**The formation energy, density and volume per atom of crystals that contain tungsten**

This table collects calculated formation energy, density and volume per atom for 6 crystals that contain tungsten. The calculations were carried out in the unnamed plane-wave code with PBEsol. It should be said that the mean atomic mass is taken from the formula and is not an output of the calculations.

| crystal | formation energy (eV/atom) | density (g/cm³) | volume per atom (Å³) | mean atomic mass (u) |
|---|---|---|---|---|
| VW3Si6Ge2 (C2/m) | -0.36 | 9.347 | 13.564 | 76.35 |
| Al5W (R32) | -0.15 | 5.819 | 15.160 | 53.12 |
| ZrTaW2 (P2/m) | 0.10 | 15.427 | 17.219 | 159.96 |
| VCo2WSi2 (Pmc2_1) | -0.57 | 9.450 | 11.972 | 68.14 |
| Al5W (P6_322) | -0.16 | 5.824 | 15.148 | 53.12 |
| NbW2SiGe5 (Cm) | -0.20 | 10.502 | 14.965 | 94.65 |

Sorting the crystals by formation energy gives exactly the same order as sorting them by volume per atom, with no exceptions. The mean volume per atom is 13.500 Å³ for the 3 crystals that contain silicon and 15.842 Å³ for all the others.